In the following table, 7 films with (111) faces are compared by their ionisation energy and minimum direct gap. These values come from calculations with PBEsol in ABINIT 10.8.3.

```
crystal,crystal structure,film,ionisation energy (eV),minimum direct gap (eV)
Mg2Ge(111),antifluorite,11.0 Å,3.34,0.774
Si(111),diamond,"12.6 Å, H-capped",4.73,1.674
C(111),diamond,"12.3 Å, H-capped",3.52,2.766
Li2O(111),antifluorite,10.6 Å,3.97,3.060
Li2Te(111),antifluorite,3.7 Å,4.76,3.146
Li2Se(111),antifluorite,10.3 Å,4.61,3.165
CaCl2(111),fluorite,7.6 Å,7.34,5.242
```

The minimum direct gap and the ionisation energy seem to follow each other: in most cases, a crystal with a larger minimum direct gap also has a higher ionisation energy. An exception is Li2O(111): its minimum direct gap is larger than that of Si(111) (3.060 eV against 1.674 eV), yet its ionisation energy is lower (3.97 eV against 4.73 eV). Looking at the minimum direct gap, the two ends of the range are CaCl2(111) with 5.242 eV and Mg2Ge(111) with 0.774 eV.